### Computed densities of states near the Fermi level for crystals of four elements

We calculated the densities of states near the Fermi level of 8 crystals of four elements with rSCAN, using VASP 6.6.1, and collected the results in the table below. Before the calculations, each structure was relaxed with r2SCAN. The mean atomic mass comes straight from the formula, not from the calculations.

| crystal | structure | DOS within 0.2 eV of the Fermi level (states/eV per atom) | mean atomic mass (u) |
|---|---|---|---|
| Ti2NbMoSi4 | Pmm2 | 0.5 | 49.6 |
| Sr2PdWO6 | Fm-3m | 0.3 | 56.1 |
| Sr2NbPbO6 | Fm-3m | 0.2 | 57.1 |
| ZrNi2PtSi4 | Pm | 0.4 | 64.5 |
| Hf2CoNi3Si4 | Cm | 0.6 | 70.4 |
| TaNb3As2N2 | Pmm2 | 0.1 | 79.7 |
| In2Ni6BiSb | Pmm2 | 0.6 | 91.3 |
| Ni2Ir2SiGe3 | Pm | 0.2 | 93.5 |

Crystals that contain nickel (4 of them) average 0.5 states/eV per atom in density of states near the Fermi level, against 0.3 states/eV per atom for the remainder. There is no obvious link between the density of states near the Fermi level and the mean atomic mass here.